The workflow computed density and formation energy for 16 crystals of space group P3m1 that contain sulfur. It used PBE+D3(BJ) as the method and the unnamed code as the program. The results are collected in the following table. Unlike the other values, the mean atomic mass requires no calculation. The formula determines it.

```
crystal         density (g/cm³)  mean atomic mass (u)  formation energy (eV/atom)
Ti5Se3S7                    4.1                    47                       −1.34
HfNb2SnS8                   5.1                    62                       −1.09
Nb3WSe2S6                   5.9                    68                       −1.02
Mo2SeS3                     5.7                    61                       −0.93
TaMoTeS3                    7.1                    83                       −0.90
TiPtSe3S                    7.0                    85                       −0.79
HfReSe2S2                   7.9                    98                       −0.76
WMoTeS3                     7.4                    84                       −0.75
TaSnSeS3                    6.3                    79                       −0.62
Ga8Se5S3                    4.7                    66                       −0.62
Al5Ga3Te2Se3S3              3.9                    58                       −0.57
Ga3In5Te2Se2S4              5.1                    83                       −0.47
Pt2SeS3                     8.8                    94                       −0.44
Pt2Se3S                     9.5                   110                       −0.39
Pt4TeSe4S3                  9.2                   110                        0.03
Pt2TeSeS2                   9.1                   110                        0.03
```

The mean atomic mass and the formation energy mostly rise together. Where the mean atomic mass is higher, the formation energy is usually higher too. TaMoTeS3 and Al5Ga3Te2Se3S3 are an example of an exception. Although the mean atomic mass of TaMoTeS3 is higher, at 83 u against 58 u, its formation energy is lower, at −0.90 eV/atom against −0.57 eV/atom. The mean formation energy is −0.31 eV/atom for the 5 crystals that contain platinum and −0.82 eV/atom for all others.